**Crystals that contain zinc: band gap, volume per atom and density**

For 13 crystals that contain zinc, the band gap, volume per atom and density given here were calculated with PBEsol, using Quantum ESPRESSO 7.5. Unlike the other columns, the mean atomic mass is obtained from the formula alone and not from the calculations.

\begin{tabular}{lrrrr}
\hline
crystal & mean atomic mass (u) & band gap (eV) & volume per atom (Å³) & density (g/cm³) \\
\hline
ZnPb3Te4 (R-3m) & 149.7 & 0.000 & 30.34 & 8.19 \\
ZnPt (CsCl type) & 130.2 & 0.000 & 13.89 & 15.57 \\
Y2ZnCu (Heusler) & 76.7 & 0.000 & 20.87 & 6.10 \\
ZnGeSe2 (R-3m) & 74.0 & 0.000 & 19.83 & 6.20 \\
LaZnCo4 (P-6m2) & 73.3 & 0.000 & 14.26 & 8.54 \\
ZrZnNi4 (F-43m) & 65.2 & 0.000 & 12.43 & 8.72 \\
ZnCu (P4mm) & 64.5 & 0.000 & 12.32 & 8.69 \\
HfZnO3 (R-3c) & 58.4 & 3.494 & 11.72 & 8.27 \\
ZnAlGa (P4mm) & 54.0 & 0.000 & 16.85 & 5.32 \\
ZnGe4S5 (I4/mmm) & 51.6 & 0.000 & 18.46 & 4.64 \\
ZnRh2O4 (spinel) & 47.9 & 0.829 & 10.98 & 7.24 \\
Zn2AsO5 (P-1) & 35.7 & 0.000 & 12.38 & 4.79 \\
MgZnSi2N4 (P3m1) & 25.2 & 0.806 & 10.63 & 3.94 \\
\hline
\end{tabular}

In general, a larger band gap goes together with a smaller volume per atom in this set, although the relation is not strict. An exception is HfZnO3 compared with MgZnSi2N4: its band gap is larger, 3.494 eV against 0.806 eV, yet its volume per atom, 11.72 Å³, is larger than the 10.63 Å³ of MgZnSi2N4. The 3 crystals that contain oxygen have a mean volume per atom of 11.69 Å³, against 16.99 Å³ for the remaining entries.

Band gaps from PBEsol usually underestimate the measured values.